## Maximum atomic spin moment, degree of spin polarisation near the Fermi level and density of states near the Fermi level of crystals that contain iron

The maximum atomic spin moment, degree of spin polarisation near the Fermi level and density of states near the Fermi level given here for 12 crystals that contain iron come from LDA calculations in Quantum ESPRESSO. The crystal structures were relaxed beforehand with PBE. The mean atomic mass is taken from the formula, not from any calculation.

```
crystal                    max. spin moment of an atom (μB)  degree of spin polarisation (%)  DOS within 0.2 eV of the Fermi level (states/eV per atom)  mean atomic mass (u)
Fe5Pt2Ru (Cmmm)                                        2.65                              0.6                                                      1.457                 96.31
Fe3Si (Fm-3m)                                          2.49                              8.6                                                      0.809                 48.91
Cr3Fe3Ge2 (P-6m2)                                      1.76                             11.9                                                      1.066                 58.60
LiFePd2O4 (C2/m)                                       1.78                             22.5                                                      0.503                 42.45
Fe2Ni (cubic Laves)                                    2.05                             24.8                                                      0.929                 56.79
FeMoB2 (I4_1md)                                        1.57                             31.2                                                      0.544                 43.35
FeCoB2 (Amm2)                                          0.84                             34.4                                                      0.668                 34.10
FePt3B2 (Fmm2)                                         2.42                             47.2                                                      0.756                110.45
LaFeO3 (cubic perovskite)                              2.44                             56.9                                                      0.481                 48.55
YFeO3 (R3c)                                            2.52                             64.8                                                      0.644                 38.55
Fe3Ir3AsP2 (Pm)                                        2.31                             69.3                                                      0.574                 97.90
Ba2FeMoO6 (Fm-3m)                                      3.52                            100.0                                                      0.211                 52.24
```

The degree of spin polarisation near the Fermi level mostly falls as the density of states near the Fermi level rises, being lower in crystals whose density of states near the Fermi level is higher. FePt3B2 is an exception: its density of states near the Fermi level is higher than that of LiFePd2O4 (0.756 states/eV per atom against 0.503 states/eV per atom), yet its degree of spin polarisation near the Fermi level is higher (47.2 % against 22.5 %). The highest degree of spin polarisation near the Fermi level belongs to Ba2FeMoO6 (100.0 %), the lowest degree of spin polarisation near the Fermi level to Fe5Pt2Ru (0.6 %). The 4 crystals that contain oxygen have a mean degree of spin polarisation near the Fermi level of 61.0 %, the others one of 28.5 %. Whether each of these crystals can be made is not settled by such calculations, and some are known only on paper.